The following table holds calculated band gap and ionisation energy for 7 films with (11-20) faces. The unnamed code was used with HSEsol for all of them. The structures used here come from an earlier relaxation with PBEsol.

```
crystal            crystal structure    film  band gap (eV)  ionisation energy (eV)
Al2TeC(11-20)                    R3m   5.4 Å            0.8                   4.800
CuScO2(11-20)               P6_3/mmc   4.8 Å            3.2                   4.815
Pb5TeSeS3(11-20)                 R3m   8.6 Å            1.7                   5.009
Mg3ZnO4(11-20)                  R-3m   6.0 Å            3.0                   5.695
GaAlP2(11-20)                    R3m  11.6 Å            1.8                   6.038
MgZn3O4(11-20)                   R3m   6.4 Å            3.3                   6.831
Mg2Zn2CdS5(11-20)                R3m   3.9 Å            3.6                   6.831
```

Mg2Zn2CdS5(11-20) has the largest band gap, with 3.6 eV. Al2TeC(11-20) has the smallest, with 0.8 eV. The band gap and the ionisation energy tend to rise together. There may be exceptions. Compare CuScO2(11-20) with GaAlP2(11-20). CuScO2(11-20) has a band gap of 3.2 eV, GaAlP2(11-20) one of 1.8 eV. Still, CuScO2(11-20) has a lower ionisation energy, with 4.815 eV against 6.038 eV. Split the table into two groups. The 3 crystals that contain zinc have a mean band gap of 3.3 eV. The rest have a mean of 1.9 eV.